## Table of calculated effective electron mass, bulk modulus, Poisson's ratio and elastic constant C11: crystals that contain silver

This table gives calculated values, not measured ones: the effective electron mass, bulk modulus, Poisson's ratio and elastic constant C11 of 11 crystals that contain silver, obtained with PBEsol in VASP.

| crystal | electron mass (mₑ) | bulk modulus (GPa) | Poisson's ratio | C11 (GPa) |
|---|---|---|---|---|
| SrAgTeF (P4/nmm) | 0.209 | 53.52 | 0.310 | 98 |
| AlGaAg2S4 (I-42m) | 0.173 | 73.77 | 0.364 | 87 |
| Mg2InAgSe4 (I-42m) | 0.122 | 50.29 | 0.371 | 63 |
| Zn2AgBO4 (I-42m) | 0.273 | 162.77 | 0.373 | 234 |
| Li2Ag2BrCl3 (R3m) | 0.342 | 40.21 | 0.374 | 55 |
| Hf2AgN3 (R-3m) | 0.440 | 189.46 | 0.375 | 316 |
| K2AgBr3 (P-3m1) | 0.343 | 23.90 | 0.381 | 30 |
| Na2TlAgO2 (I4mm) | 0.781 | 39.60 | 0.381 | 81 |
| K2AgI3 (P-3m1) | 0.282 | 19.59 | 0.398 | 23 |
| Cu3AgBr4 (P-43m) | 0.112 | 49.34 | 0.425 | 56 |
| NaAgCl2 (R3m) | 0.369 | 26.12 | 0.448 | 35 |

In general, the elastic constant C11 rises with the bulk modulus, although not in every case. Cu3AgBr4 departs from this tendency: its bulk modulus is higher than that of Na2TlAgO2 (49.34 GPa against 39.60 GPa), yet its elastic constant C11 is lower (56 GPa against 81 GPa). The elastic constant C11 ranges from 23 GPa for K2AgI3 to 316 GPa for Hf2AgN3. Whether each of these crystals can actually be made lies outside what such calculations show, and some exist only on paper.